Calculations with LDA, carried out in FLEUR MaX-R8.1, provide the net spin moments per atom of the 13 crystals that contain rhodium listed in the table below. Structural relaxation had been carried out beforehand with PBEsol, and the resulting structures were used without further change. The mean atomic mass listed in the table is not a result of the calculations but follows directly from the chemical formula.

| crystal | structure | mean atomic mass (u) | net moment per atom (μB) |
|---|---|---|---|
| Cr2CoRh | Heusler | 66.46 | 1.42 |
| MnCrCoRh | P4/mmm | 67.19 | 1.69 |
| Co4Rh | Immm | 67.73 | 1.31 |
| Mn2CoRh | Heusler | 67.93 | 1.98 |
| Fe2CoRh | Heusler | 68.38 | 2.09 |
| MnRh2Si | Heusler | 72.21 | 1.12 |
| MnCoRhGe | F-43m | 72.35 | 1.24 |
| Ni2Rh | CdI2 type | 73.43 | 0.47 |
| CrRh3 | Cu3Au type | 90.18 | 0.26 |
| EuRh2SiAs | Cmcm | 92.16 | 1.37 |
| AlFePtRh | Pmmm | 95.20 | 0.91 |
| CeIn3Cd2Rh | P-4m2 | 116.04 | 0.10 |
| PrIn5Rh | P4/mmm | 116.85 | 0.32 |

As a general tendency, rather than a rule, the crystals with a larger net spin moment per atom are those with a lower mean atomic mass. The tendency does not hold for Fe2CoRh and Cr2CoRh. The net spin moment per atom is 2.09 μB for Fe2CoRh and 1.42 μB for Cr2CoRh, but the mean atomic mass of Fe2CoRh, 68.38 u, is higher than the 66.46 u of Cr2CoRh. Of the crystals in the table, Fe2CoRh has the largest net spin moment per atom (2.09 μB) and CeIn3Cd2Rh the smallest (0.10 μB). These results do not indicate whether all of the crystals can be made. Some of them remain purely theoretical.